Point defects in crystals that contain germanium: outward shift of the neighbours and maximum shift of a host atom

This table contains 10 point defects in crystals that contain germanium. Their outward shift of the neighbours and maximum shift of a host atom were computed with PBEsol in the unnamed code.

```
crystal   crystal structure                                                                         defect  mean outward shift of neighbours (Å)  max. shift of a host atom (Å)
W4Si5Ge3                 Cm                              Si-on-Ge antisite (site 1 of 3), cell of 36 atoms                                -0.024                           0.03
SiGe5                  Imm2  Ge-on-Si antisite, −0.75% biaxial strain in the (001) plane, cell of 54 atoms                                 0.037                           0.04
WSiGe                  Amm2                W-on-Ge antisite (next to 2 Ge, 3 Si and 5 W), cell of 24 atoms                                 0.000                           0.06
Ni4SiGe3                 Pm                                                   Si vacancy, cell of 31 atoms                                 0.068                           0.16
Ti8Si7Ge               C2/m                                     Ti vacancy (site 1 of 3), cell of 31 atoms                                -0.054                           0.17
Ge5SnSe6                 Pm                                     Ge vacancy (site 3 of 3), cell of 23 atoms                                 0.051                           0.23
GeSb2Se4               R-3m  Ge-on-Sb antisite, +1.5% biaxial strain in the (0001) plane, cell of 28 atoms                                -0.184                           0.31
Si3GeC2              Cmc2_1                                                   Ge vacancy, cell of 23 atoms                                -0.250                           0.37
Si3GeSn                 R3m                                     Si vacancy (site 5 of 6), cell of 29 atoms                                -0.235                           0.58
Ge2SeS                    –                                             S vacancy, sheet, cell of 35 atoms                                -0.388                           0.61
```

Crystals with a larger outward shift of the neighbours tend to have a smaller maximum shift of a host atom. One departure is seen for the Si vacancy in Ni4SiGe3, whose outward shift of the neighbours of 0.068 Å is larger than the -0.024 Å of the Si-on-Ge antisite in W4Si5Ge3, while its maximum shift of a host atom of 0.16 Å is larger than the 0.03 Å of the Si-on-Ge antisite in W4Si5Ge3. A further exception is formed by the Ge vacancy in Ge5SnSe6 and the W-on-Ge antisite in WSiGe: the Ge vacancy in Ge5SnSe6 has the larger outward shift of the neighbours of the two (0.051 Å against 0.000 Å), yet its maximum shift of a host atom is larger than that of the W-on-Ge antisite in WSiGe (0.23 Å against 0.06 Å). For the 3 crystals that contain selenium, the mean maximum shift of a host atom amounts to 0.38 Å. For all others it is 0.20 Å.